We used VASP 6.6.1 with PBEsol to calculate the defect formation energy and gap between filled and empty levels of 13 lead vacancies in crystals that contain oxygen. The table shows the values.

```json
[
  {"crystal": "PbTiO3", "crystal structure": "P2_1/m", "defect": "Pb vacancy, cell of 29 atoms", "defect formation energy (eV)": 4.10, "gap between filled and empty levels (eV)": 0.95},
  {"crystal": "ZrTi2Pb3O9", "crystal structure": "Pm", "defect": "Pb vacancy (6-fold site), cell of 29 atoms", "defect formation energy (eV)": 3.76, "gap between filled and empty levels (eV)": 0.87},
  {"crystal": "ZrTiPb2O6", "crystal structure": "Amm2", "defect": "Pb vacancy, cell of 29 atoms", "defect formation energy (eV)": 3.86, "gap between filled and empty levels (eV)": 0.86},
  {"crystal": "Sn3PbO4", "crystal structure": "–", "defect": "Pb vacancy, sheet, cell of 31 atoms", "defect formation energy (eV)": 2.52, "gap between filled and empty levels (eV)": 0.78},
  {"crystal": "Ti2SnPb3O9", "crystal structure": "Pm", "defect": "Pb vacancy (site 2 of 3), cell of 29 atoms", "defect formation energy (eV)": 4.04, "gap between filled and empty levels (eV)": 0.71},
  {"crystal": "MoPbO4", "crystal structure": "I4_1/a", "defect": "Pb vacancy, cell of 23 atoms", "defect formation energy (eV)": 5.16, "gap between filled and empty levels (eV)": 0.48},
  {"crystal": "TiSnPb2O6", "crystal structure": "P4mm", "defect": "Pb vacancy, cell of 39 atoms", "defect formation energy (eV)": 4.39, "gap between filled and empty levels (eV)": 0.30},
  {"crystal": "PbHBrO", "crystal structure": "Pnma", "defect": "Pb vacancy, cell of 31 atoms", "defect formation energy (eV)": 4.39, "gap between filled and empty levels (eV)": 0.29},
  {"crystal": "PbO2", "crystal structure": "Pbcn", "defect": "Pb vacancy, cell of 23 atoms", "defect formation energy (eV)": 9.70, "gap between filled and empty levels (eV)": 0.00},
  {"crystal": "BaPbO3", "crystal structure": "Imma", "defect": "Pb vacancy, cell of 29 atoms", "defect formation energy (eV)": 8.12, "gap between filled and empty levels (eV)": 0.00},
  {"crystal": "HfTi4Pb5O15", "crystal structure": "Cm", "defect": "Pb vacancy (site 4 of 5), cell of 24 atoms", "defect formation energy (eV)": 4.83, "gap between filled and empty levels (eV)": 0.00},
  {"crystal": "NbAlPb2O6", "crystal structure": "P4/mmm", "defect": "Pb vacancy, cell of 29 atoms", "defect formation energy (eV)": 4.15, "gap between filled and empty levels (eV)": 0.00},
  {"crystal": "HfTiPb2O6", "crystal structure": "Amm2", "defect": "Pb vacancy, cell of 29 atoms", "defect formation energy (eV)": 4.53, "gap between filled and empty levels (eV)": 0.00}
]
```

The Pb vacancy in PbTiO3 and the Pb vacancy in NbAlPb2O6 are close in defect formation energy (4.10 eV, 4.15 eV) but not in gap between filled and empty levels (0.95 eV, 0.00 eV). There is a tendency for the gap between filled and empty levels to decrease as the defect formation energy increases. The Pb vacancy in MoPbO4 and the Pb vacancy in NbAlPb2O6 go against this tendency. The defect formation energy of the Pb vacancy in MoPbO4 is higher (5.16 eV against 4.15 eV), yet its gap between filled and empty levels is larger (0.48 eV against 0.00 eV). All defects are neutral, and their energies refer to exchange of atoms with the pure elements.